# Data for crystals that contain erbium: net spin moment per atom and degree of spin polarisation near the Fermi level

I used FLEUR with PBEsol to calculate the net spin moment per atom and degree of spin polarisation near the Fermi level of 8 crystals that contain erbium. The table collects the results. I had relaxed the crystal structures with PBE before these calculations. The mean atomic mass in the table is not a calculated result. It follows from the formula.

| crystal | structure | net moment per atom (μB) | mean atomic mass (u) | degree of spin polarisation (%) |
|---|---|---|---|---|
| K3ErI6 | Fm-3m | 0.299 | 105 | 92.0 |
| ErZn5 | P6/mmm | 0.404 | 82 | 88.5 |
| LiErHg2 | Heusler | 0.616 | 144 | 85.4 |
| ErY | WC type | 0.970 | 128 | 82.0 |
| ErLu | WC type | 0.997 | 171 | 81.7 |
| ErS | NiAs type | 1.093 | 100 | 96.3 |
| ErS | rock salt | 1.111 | 100 | 97.6 |
| ErAs | rock salt | 1.371 | 121 | 95.6 |

I find that a higher mean atomic mass usually goes with a lower degree of spin polarisation near the Fermi level here. One deviation concerns ErAs and ErZn5: with 121 u against 82 u, ErAs has the higher mean atomic mass, yet its degree of spin polarisation near the Fermi level, 95.6 %, is higher than the 88.5 % of ErZn5. In this table the highest degree of spin polarisation near the Fermi level belongs to ErS (rock salt), with 97.6 %, and the lowest degree of spin polarisation near the Fermi level to ErLu, with 81.7 %.